### Crystals of space group R3m that contain sulfur compared by band gaps

The rows hold 14 crystals of space group R3m that contain sulfur. Their band gaps are calculated values, obtained with r2SCAN in VASP 6.6.1. Before these calculations, each structure was relaxed with PBEsol. The mean atomic mass is not a calculated result. It follows from the formula.

| crystal | band gap (eV) | mean atomic mass (u) |
|---|---|---|
| Zn5TeS4 | 0.68 | 58.27 |
| CaZnSeS | 2.16 | 54.12 |
| Cd2SeS | 1.18 | 83.96 |
| Hg5Se4S | 0.00 | 135.09 |
| Ag4Sb4Se7S | 0.00 | 93.96 |
| Ag4Bi4Se7S | 0.47 | 115.77 |
| Be3Hg2SeS4 | 0.00 | 63.54 |
| Cd2TeS | 0.49 | 96.12 |
| CoPdSO | 0.00 | 53.35 |
| InCuSO | 0.00 | 56.61 |
| Cd3Hg2Se3S2 | 0.21 | 103.94 |
| Zn2TeS | 0.80 | 72.60 |
| Pb4Te2SeS | 0.92 | 149.38 |
| Hg2TeS | 0.00 | 140.21 |

Here the mean atomic mass of a crystal does not help to predict its band gap. In mean atomic mass, CaZnSeS and CoPdSO are close, at 54.12 u and 53.35 u. In band gap they are far apart, at 2.16 eV and 0.00 eV.